### Computed effective electron mass and density for crystals that contain lithium

Below are 12 crystals that contain lithium with their effective electron mass and density. All values were calculated with PBEsol in VASP 6.6.1.

| crystal | structure | electron mass (mₑ) | density (g/cm³) |
|---|---|---|---|
| Li4Zn4As3P | P-43m | 0.077 | 4.57 |
| CaLiAgS2 | I-4m2 | 0.229 | 3.39 |
| BaLiH3 | cubic perovskite | 0.375 | 4.02 |
| CsLi3Br4 | Pm-3m | 0.386 | 3.16 |
| Li2GeN2 | I4/mmm | 0.415 | 2.65 |
| Li3AlGa2O6 | P-31m | 0.451 | 4.45 |
| CaLiHfNbO6 | F-43m | 0.481 | 5.39 |
| LiTlI2 | P4/mmm | 0.489 | 6.11 |
| Li2O | antifluorite | 0.507 | 2.06 |
| LiTa2CuO6 | R32 | 0.609 | 8.14 |
| Li7AgO4 | P2/m | 0.723 | 2.46 |
| NaLiO2 | P3m1 | 0.745 | 2.47 |

The density ranges from 2.06 g/cm³ for Li2O up to 8.14 g/cm³ for LiTa2CuO6. The effective electron mass and the density seem to vary quite independently of each other in these crystals.